**Lattice parameter a and formation energy, crystals of space group Ibam that contain carbon**

The table lists lattice parameter a and formation energy for 12 crystals of space group Ibam that contain carbon, calculated with PBE in VASP 6.6.1. Mean atomic mass is not a calculated result. It follows from the formula.

| crystal | a (Å) | formation energy (eV/atom) | mean atomic mass (u) |
|---|---|---|---|
| Lu2FeB2C2 | 7.65 | -0.081 | 64.49 |
| Y2MnB2C2 | 7.90 | -0.096 | 39.77 |
| Pr2NiC4 | 7.51 | -0.135 | 55.51 |
| Pr2CoC4 | 7.51 | -0.145 | 55.54 |
| Sm2NiC4 | 7.47 | -0.200 | 58.21 |
| Y2CoC4 | 7.44 | -0.291 | 40.68 |
| Sm2NiB2C2 | 7.67 | -0.296 | 57.87 |
| Lu2CoC4 | 7.40 | -0.303 | 65.27 |
| Y2FeC4 | 7.46 | -0.309 | 40.24 |
| Er2FeC4 | 7.44 | -0.316 | 62.63 |
| Tm2FeC4 | 7.44 | -0.323 | 63.11 |
| Lu2FeC4 | 7.42 | -0.327 | 64.83 |

The formation energy of Lu2FeB2C2, -0.081 eV/atom, is the highest in the table. That of Lu2FeC4, -0.327 eV/atom, is the lowest. A higher formation energy generally goes with a larger lattice parameter a here, though not in every case.

One exception: the formation energy of Lu2CoC4 is higher than that of Tm2FeC4, -0.303 eV/atom against -0.323 eV/atom, yet its lattice parameter a, 7.40 Å, is smaller than 7.44 Å. Formation energy averages -0.158 eV/atom over the 3 crystals that contain boron and -0.261 eV/atom over the remaining ones.